Substitution energy and distance to the site's neighbours of point defects in crystals that contain silicon

This entry covers 13 point defects in crystals that contain silicon. Their substitution energy and distance to the site's neighbours were calculated with PBEsol, using the unnamed code.

```
crystal,crystal structure,defect,substitution energy (eV),mean distance to neighbours (Å)
Si3N4,I-43d,"Al-doped, cell of 56 atoms",1.2,1.85
FeSi,CsCl type,"Mn-doped, cell of 32 atoms",0.0,2.35
Si4GeC3,Amm2,"P-doped, cell of 32 atoms",-1.5,2.18
SiSnSe2S2,C2,"Al-doped, +3% biaxial strain in the (001) plane, cell of 30 atoms",0.4,2.32
MgCdSi2As4,I-4,"Sn-doped, cell of 40 atoms",1.5,2.66
SiGe2Sn,P-4m2,"P-doped, cell of 32 atoms",0.3,2.48
Ta2W2Si7Ge,Cm,"Al-doped, cell of 48 atoms",0.1,2.67
Y2Si2O7,P2_1/m,"H-doped, cell of 44 atoms",6.5,1.76
Si3Sn2,R-3m,"P-doped, cell of 30 atoms",-0.4,2.48
CoPdSi,P-62m,"Al-doped, cell of 27 atoms",1.0,2.41
Nb5Si3,P6_3/mcm,"Sb-doped, cell of 32 atoms",1.5,2.87
SiC,zinc blende,"Fe-doped, cell of 54 atoms",3.4,1.88
W2MoSi5Ge,Cm,"Al-doped, cell of 36 atoms",-0.5,2.64
```

No clear link between distance to the site's neighbours and substitution energy appears here. Of all entries, Sb-doped Nb5Si3 shows the largest distance to the site's neighbours (2.87 Å). The smallest distance to the site's neighbours belongs to H-doped Y2Si2O7 (1.76 Å). The energies given are for neutral defects. Atoms are taken from or returned to the pure elements.